Here are 12 crystals that contain titanium with their elastic constant C33, elastic constant C13 and longitudinal speed of sound. These values come from MACE-MPA-0 calculations run in MACE 0.3.16.

```
crystal	C33 (GPa)	C13 (GPa)	longitudinal speed of sound (km/s)
TiNbW3N5 (P3m1)	791	233	7.17
TiMo3N4 (P-6m2)	743	220	8.57
TiTaNbC3 (P3m1)	553	204	8.07
Ti4AlN5 (R-3m)	472	145	9.25
Ti2RuMo2 (I4/mmm)	429	131	6.37
TiTaNb2Co8 (R3m)	334	167	5.74
Sr2HfTiO6 (P4/m)	329	105	6.86
TiNbSiC (R3m)	226	109	6.79
Sr2HfTiO6 (P4mm)	180	76	6.28
Ti5Cu3 (P4/mmm)	170	126	5.76
TiCdSO2 (P4/mmm)	149	30	6.19
Zr6TiTe2 (P-62m)	144	88	4.75
```

- Looking down the columns, crystals with a higher elastic constant C33 usually also show a higher longitudinal speed of sound.
- TiNbW3N5 and Ti4AlN5 go against the trend. The elastic constant C33 is higher for TiNbW3N5 (791 GPa versus 472 GPa), but the longitudinal speed of sound of TiNbW3N5 (7.17 km/s) is lower than that of Ti4AlN5 (9.25 km/s).
- If you sort by longitudinal speed of sound, Ti4AlN5 comes out on top with 9.25 km/s and Zr6TiTe2 at the bottom with 4.75 km/s.